Table: substitution energy and distance to the site's neighbours for point defects in crystals that contain germanium

For 9 point defects in crystals that contain germanium we calculated the substitution energy and distance to the site's neighbours with PBE in VASP, and the results are in the table below.

```
crystal	crystal structure	defect	substitution energy (eV)	mean distance to neighbours (Å)
SiGe2Sn3	P3m1	Sb-doped, cell of 24 atoms	0.1	2.840
Si3Ge	R-3m	N-doped, cell of 32 atoms	1.6	2.059
Na2ZnGeO4	C2/m	Cu-doped, cell of 32 atoms	1.9	2.144
Si7Ge	R3m	Co-doped, cell of 32 atoms	1.4	2.248
SiGe3O8	Cmmm	N-doped, cell of 24 atoms	4.2	1.899
CoGe	P2_13	Si-doped, cell of 32 atoms	-0.7	2.629
GeSb4Te4	P-3m1	Pb-doped, cell of 36 atoms	-0.7	3.204
Si5Ge	Imm2	P-doped, cell of 30 atoms	0.3	2.383
SiGe3	P3m1	As-doped, cell of 36 atoms	0.3	2.548
```

On the whole, the distance to the site's neighbours and the substitution energy move in opposite directions: a larger distance to the site's neighbours tends to come with a lower substitution energy. Sb-doped SiGe2Sn3 and Si-doped CoGe go the other way. Although the distance to the site's neighbours of Sb-doped SiGe2Sn3 (2.840 Å) is larger than that of Si-doped CoGe (2.629 Å), the substitution energy of Sb-doped SiGe2Sn3 (0.1 eV) is higher than that of Si-doped CoGe (-0.7 eV).